Below are calculated bulk modulus, minimum optical phonon frequency and band gap for 9 crystals of four elements. Method: RPBE, program: SIESTA 5.4.2.

| crystal | structure | bulk modulus (GPa) | min. optical phonon at Γ (cm⁻¹) | band gap (eV) |
|---|---|---|---|---|
| ZnHgTeSe | R3m | 38 | 18.6 | 0.000 |
| Ba2SnPbO6 | Fm-3m | 94 | −169.6 | 0.000 |
| YPbPS | P4/mmm | 65 | 63.0 | 0.000 |
| MgHgTeSe | R3m | 36 | 22.2 | 0.178 |
| RbPb2PBr2 | P-6m2 | 25 | 29.1 | 0.392 |
| ZnHgSeS | R3m | 56 | 36.3 | 0.436 |
| Zr4Co4Sb3As | P-43m | 134 | 99.9 | 1.052 |
| CsLaNF | R3m | 45 | 41.8 | 1.788 |
| Ba2NbAlO6 | Fm-3m | 147 | 132.8 | 2.883 |

Band gap and minimum optical phonon frequency tend to move together here. The crystals with a larger band gap mostly show a higher minimum optical phonon frequency. Compare RbPb2PBr2 and YPbPS: RbPb2PBr2 has a band gap of 0.392 eV and YPbPS one of 0.000 eV, so RbPb2PBr2 has the larger band gap. Its minimum optical phonon frequency is lower, though: 29.1 cm⁻¹ for RbPb2PBr2, 63.0 cm⁻¹ for YPbPS. Mean minimum optical phonon frequency: −25.8 cm⁻¹ for the 3 crystals that contain lead, 58.6 cm⁻¹ for all others. With RPBE, calculated band gaps are typically on the small side compared with measurement. A negative number in the phonon table marks an imaginary frequency. That means the structure is not stable in this form.